# Calculated lattice parameter b, volume per atom and lattice parameter c of crystals of space group P2_1/c that contain nitrogen

We consider 8 crystals of space group P2_1/c that contain nitrogen. Their lattice parameter b, volume per atom and lattice parameter c were calculated at the PBEsol level with Quantum ESPRESSO and are listed in the table.

```
crystal    b (Å)  volume per atom (Å³)  c (Å)
TaNO       5.015                10.520   5.17
LiScN2F2   5.030                11.531   5.49
ZnGeN2     6.372                11.926   5.47
SrSiN2     7.250                13.635   5.51
SrVN2      7.289                14.514   5.57
LiScN2Cl2  6.421                19.384   7.06
LiScBr2N2  7.038                22.548   7.45
LiScI2N2   7.802                27.038   8.02
```

Of all entries, LiScI2N2 shows the largest volume per atom and TaNO the smallest, at 27.038 Å³ and 10.520 Å³ respectively. The volume per atom and the lattice parameter c broadly rise together: a larger volume per atom usually goes with a larger lattice parameter c. ZnGeN2 runs against this trend. Its volume per atom is larger than that of LiScN2F2 (11.926 Å³ against 11.531 Å³), yet its lattice parameter c is smaller (5.47 Å against 5.49 Å). It should be kept in mind that these calculations do not establish whether every crystal listed can be made. Some exist only on paper.